## Values of maximum atomic spin moments for a set of crystals that contain aluminium

For 14 crystals that contain aluminium, I calculated the maximum atomic spin moments with rSCAN, using VASP. The values are collected below. A note on structures. These were relaxed with PBE before the calculations here. A note on the mass column. No calculation is needed for it. It comes from the chemical formula alone.

```
crystal    structure  max. spin moment of an atom (μB)  mean atomic mass (u)
Cr4AlCuS8      F-43m                             3.049                    40
AlFeBi2O6         R3                             4.087                    60
La2AlNiO6        R-3                             0.998                    46
FeAl2O4       spinel                             3.577                    25
TiAlCoNi        P4mm                             1.234                    48
TiAlCoAg        P4mm                             0.892                    60
La2AlCoO6     P4/mmm                             1.854                    46
La2AlFeO6        R-3                             4.096                    46
AlNi2Cu3          Pm                             0.569                    56
Zr2MnAl      Heusler                             3.842                    66
VAl3O6            R3                             1.839                    23
Mn3AlC         Pm-3m                             2.688                    41
TiAlCo2       P4/mmm                             0.874                    48
MnAlAu2      Heusler                             4.055                   119
```

Now compare maximum atomic spin moment and mean atomic mass. In this table there is no clear relation between them. A similar maximum atomic spin moment does not mean a similar mean atomic mass. AlFeBi2O6 and MnAlAu2 show this. The maximum atomic spin moment is 4.087 μB against 4.055 μB, but the mean atomic mass is 60 u against 119 u. A word of caution. These calculations do not show whether a crystal can be made. Some of the crystals here exist only on paper.